The table lists the change in volume per atom and distance to the site's neighbours of 9 niobium-doped crystals, calculated with MACE-MPA-0+D3(BJ) in MACE.

| crystal | crystal structure | defect | change in volume (%) | mean distance to neighbours (Å) |
|---|---|---|---|---|
| WMoSe4 | P-6m2 | Nb-doped, cell of 24 atoms | 0.997 | 2.557 |
| Na2WSnO6 | R-3 | Nb-doped, cell of 40 atoms | 0.807 | 1.997 |
| TaAlO4 | Pbcn | Nb-doped, cell of 48 atoms | 0.149 | 2.022 |
| WMoTeS3 | P3m1 | Nb-doped, −1.5% biaxial strain in the (0001) plane, cell of 24 atoms | 0.114 | 2.596 |
| Mo2TeS3 | P3m1 | Nb-doped, cell of 24 atoms | -0.087 | 2.458 |
| Sr2HfTiO6 | I4/m | Nb-doped, cell of 40 atoms | -0.235 | 2.018 |
| Zr3HfO8 | P-4m2 | Nb-doped, cell of 48 atoms | -0.444 | 1.936 |
| Sr2Hf7O16 | R-3 | Nb-doped, cell of 25 atoms | -0.531 | 2.032 |
| Cs2SnI5Br | I4mm | Nb-doped, cell of 36 atoms | -1.067 | 2.753 |

The largest distance to the site's neighbours belongs to Nb-doped Cs2SnI5Br, at 2.753 Å. The smallest distance to the site's neighbours belongs to Nb-doped Zr3HfO8, at 1.936 Å. Sorting the crystals by change in volume per atom leaves the distance to the site's neighbours without any clear order, so the two appear unrelated in this set. A mean distance to the site's neighbours of 2.001 Å is found for the 5 crystals that contain oxygen, against 2.591 Å for the remaining ones.